**Computed lattice parameter c, volume per atom and lattice parameter b of crystals of space group P2_1/c that contain iridium**

For 10 crystals of space group P2_1/c that contain iridium, the lattice parameter c, volume per atom and lattice parameter b were calculated with PET-OMat-S in UPET and collected in the table below. The mean atomic mass was worked out from the formula and was not part of the computed results.

| crystal | c (Å) | volume per atom (Å³) | b (Å) | mean atomic mass (u) |
|---|---|---|---|---|
| IrAs2 | 6.24 | 18.06 | 6.1491 | 114 |
| IrBi2 | 7.08 | 25.76 | 6.8957 | 203 |
| IrWO4 | 5.67 | 11.56 | 4.6561 | 73 |
| PdIrGe2 | 5.66 | 16.25 | 6.3033 | 111 |
| NiIrGe2 | 5.60 | 14.78 | 6.1271 | 99 |
| GaIr2Ge | 5.86 | 15.51 | 6.8311 | 132 |
| TaIrO4 | 5.66 | 11.64 | 4.8686 | 73 |
| TiIrO4 | 5.50 | 10.91 | 4.6618 | 51 |
| IrMoO4 | 5.62 | 11.43 | 4.6271 | 59 |
| Al9Ir2 | 8.79 | 16.47 | 6.4517 | 57 |

Where the lattice parameter b was larger, the volume per atom was mostly larger too. GaIr2Ge and IrAs2 did not fit this. The lattice parameter b of GaIr2Ge was larger (6.8311 Å against 6.1491 Å), but its volume per atom, 15.51 Å³, was smaller than the 18.06 Å³ of IrAs2. Of the crystals in the table, 4 contain oxygen. Their mean volume per atom was 11.38 Å³, against 17.80 Å³ for the others. IrBi2 and GaIr2Ge showed that a similar lattice parameter b (6.8957 Å against 6.8311 Å) need not mean a similar volume per atom: they had 25.76 Å³ and 15.51 Å³. The volume per atom ranged from 10.91 Å³ for TiIrO4 to 25.76 Å³ for IrBi2.